Using SevenNet 0.13.0 with SevenNet-0, we calculated the longitudinal speed of sound, formation energy and elastic constant C12 of 12 crystals that contain scandium, and the results are collected in the table.

| crystal | longitudinal speed of sound (km/s) | formation energy (eV/atom) | C12 (GPa) |
|---|---|---|---|
| CuScO2 (R-3m) | 6.5 | -2.4145 | 72.6 |
| MgScGaO4 (R3m) | 7.4 | -2.7294 | 118.5 |
| DyScTe2 (R-3m) | 3.5 | -1.2570 | 35.4 |
| YSc4N5 (R-3m) | 8.4 | -1.8847 | 123.9 |
| ScTaC2 (R-3m) | 6.9 | -0.7574 | 154.3 |
| Sc2AlGa2N5 (R3m) | 8.0 | -1.0299 | 159.9 |
| ScGaAu2S4 (P-3m1) | 3.7 | -0.8265 | 21.2 |
| MgSc4ZnO8 (F-43m) | 7.6 | -3.1304 | 107.8 |
| Sc3GaN4 (P4/mmm) | 8.9 | -1.4970 | 143.6 |
| ScAlO3 (R-3) | 9.0 | -3.2675 | 148.7 |
| Sc2GaInS6 (R3) | 5.4 | -1.1765 | 65.3 |
| La2ScAlO6 (R-3) | 6.0 | -3.4411 | 137.6 |

Sc2AlGa2N5 has the highest elastic constant C12 in the table, at 159.9 GPa, and ScGaAu2S4 the lowest, at 21.2 GPa. Elastic constant C12 and longitudinal speed of sound tend to rise together here: where the elastic constant C12 is higher, the longitudinal speed of sound is usually higher too. ScTaC2 and YSc4N5 run against this tendency: ScTaC2 has the higher elastic constant C12 of the two (154.3 GPa against 123.9 GPa), yet its longitudinal speed of sound is lower (6.9 km/s against 8.4 km/s). The 3 crystals that contain aluminium have a mean elastic constant C12 of 148.7 GPa, the others one of 93.6 GPa.

Calculations like these say nothing about whether all the crystals can be made. Some of them exist only on paper.